### Computed volume per atom and minimum optical phonon frequency of crystals of space group P4/mmm that contain platinum

The table below lists the volume per atom and minimum optical phonon frequency of 12 crystals of space group P4/mmm that contain platinum. All values were calculated with MACE-MPA-0 in MACE 0.3.16.

```json
[
  {"crystal": "FeCo2Pt3", "volume per atom (Å³)": 13.72, "min. optical phonon at Γ (cm⁻¹)": 69.1},
  {"crystal": "PtIr", "volume per atom (Å³)": 14.91, "min. optical phonon at Γ (cm⁻¹)": 129.8},
  {"crystal": "CoNi2PtRu4", "volume per atom (Å³)": 13.06, "min. optical phonon at Γ (cm⁻¹)": 103.8},
  {"crystal": "CoCu9Pt2", "volume per atom (Å³)": 12.60, "min. optical phonon at Γ (cm⁻¹)": 69.9},
  {"crystal": "Fe3Pt", "volume per atom (Å³)": 13.07, "min. optical phonon at Γ (cm⁻¹)": 122.9},
  {"crystal": "Ti2AlPt", "volume per atom (Å³)": 16.02, "min. optical phonon at Γ (cm⁻¹)": 102.0},
  {"crystal": "Pt7Rh", "volume per atom (Å³)": 15.79, "min. optical phonon at Γ (cm⁻¹)": 34.4},
  {"crystal": "Ni4PtSi5", "volume per atom (Å³)": 11.84, "min. optical phonon at Γ (cm⁻¹)": -58.1},
  {"crystal": "CoNi6Pt", "volume per atom (Å³)": 11.62, "min. optical phonon at Γ (cm⁻¹)": 113.6},
  {"crystal": "NiAgPt2", "volume per atom (Å³)": 14.96, "min. optical phonon at Γ (cm⁻¹)": 100.4},
  {"crystal": "ZnPt", "volume per atom (Å³)": 14.58, "min. optical phonon at Γ (cm⁻¹)": 136.3},
  {"crystal": "LiPt4Bi2P", "volume per atom (Å³)": 24.90, "min. optical phonon at Γ (cm⁻¹)": -55.0}
]
```

No clear relation between volume per atom and minimum optical phonon frequency could be seen in this table. Ni4PtSi5 (11.84 Å³) and CoNi6Pt (11.62 Å³) were nearly matched in volume per atom, but not in minimum optical phonon frequency, where Ni4PtSi5 had -58.1 cm⁻¹ and CoNi6Pt had 113.6 cm⁻¹. The phonon table used negative numbers for imaginary frequencies. Any structure with such a frequency was therefore not stable in this form.